Here are calculated formation energy and minimum direct gap for 8 crystals of space group R3m. The calculations were done with PBEsol in GPAW. I took the mean atomic mass straight from the formula, not from the calculations.

```
crystal     formation energy (eV/atom)  mean atomic mass (u)  minimum direct gap (eV)
InAgAsCl                       -0.2942                  83.3                    0.188
MgCdTeS                        -0.7292                  74.1                    0.569
K2Li2AsBr                      -0.7440                  41.2                    0.315
Rb2SI3Cl3                      -0.9432                  76.7                    1.226
Rb2TeI3Cl3                     -1.1506                  87.3                    1.975
CaMgSO                         -2.1658                  28.1                    2.090
ScAgO2                         -2.2081                  46.2                    1.935
Sc2O3                          -3.5010                  27.6                    3.572
```

I see a general tendency for a higher formation energy to go with a smaller minimum direct gap. One case against the trend: for MgCdTeS the formation energy is -0.7292 eV/atom and the minimum direct gap is 0.569 eV, for K2Li2AsBr the formation energy is -0.7440 eV/atom and the minimum direct gap is 0.315 eV. The higher formation energy here comes with the larger minimum direct gap.